Below are 15 crystals that contain palladium. Their volume per atom, longitudinal speed of sound and Poisson's ratio come from calculations with MACE-MPA-0, run in MACE.

| crystal | structure | volume per atom (Å³) | longitudinal speed of sound (km/s) | Poisson's ratio |
|---|---|---|---|---|
| Ni7PdSi8 | Cm | 12.422 | 6.412 | 0.308 |
| Ni6PdIrSi8 | Pm | 12.755 | 5.973 | 0.314 |
| Co3Ni2Pd | P3m1 | 11.824 | 5.908 | 0.286 |
| PdPtSi4 | Fdd2 | 16.208 | 5.723 | 0.345 |
| Ni2Pd2Si3Ge | Pm | 13.836 | 5.640 | 0.312 |
| NiPdSiGe | Pmn2_1 | 14.202 | 5.190 | 0.327 |
| Fe2Ni5Pd4Pt | Pm | 13.189 | 5.148 | 0.326 |
| FeNiPdPt | P2/m | 13.872 | 4.968 | 0.318 |
| Pd7RhMo | Fmm2 | 15.237 | 4.896 | 0.326 |
| Pd6Si2Ge | P-62m | 14.832 | 4.835 | 0.382 |
| Fe2PdPt | C2/m | 14.165 | 4.812 | 0.326 |
| PdPtAs4 | P-1 | 20.417 | 4.416 | 0.305 |
| Ni2PdPtGe4 | Pm | 15.262 | 4.380 | 0.336 |
| MgTiPd2 | P4/mmm | 16.283 | 4.071 | 0.356 |
| PdPt3 | R-3m | 15.599 | 4.045 | 0.386 |

On the whole, a higher longitudinal speed of sound goes with a smaller volume per atom in this table. A few crystals may not follow this. Not every pair fits. Compare PdPtSi4 (longitudinal speed of sound 5.723 km/s, volume per atom 16.208 Å³) with Fe2PdPt (longitudinal speed of sound 4.812 km/s, volume per atom 14.165 Å³). The longitudinal speed of sound is higher for PdPtSi4, and yet the volume per atom is larger. Likewise, compare PdPtAs4 with PdPt3. The longitudinal speed of sound is higher for PdPtAs4, at 4.416 km/s rather than 4.045 km/s. The volume per atom does not follow this order. It is larger for PdPtAs4, 20.417 Å³ against 15.599 Å³. PdPtAs4 has the largest volume per atom in the table, 20.417 Å³. At the other end, Co3Ni2Pd has the smallest volume per atom, 11.824 Å³. Although PdPtAs4 and Ni2PdPtGe4 agree closely in longitudinal speed of sound (4.416 km/s against 4.380 km/s), they differ clearly in volume per atom. The values are 20.417 Å³ and 15.262 Å³. Of the crystals in the table, 8 contain nickel. These have a mean volume per atom of 13.420 Å³. The other crystals have a mean of 16.106 Å³.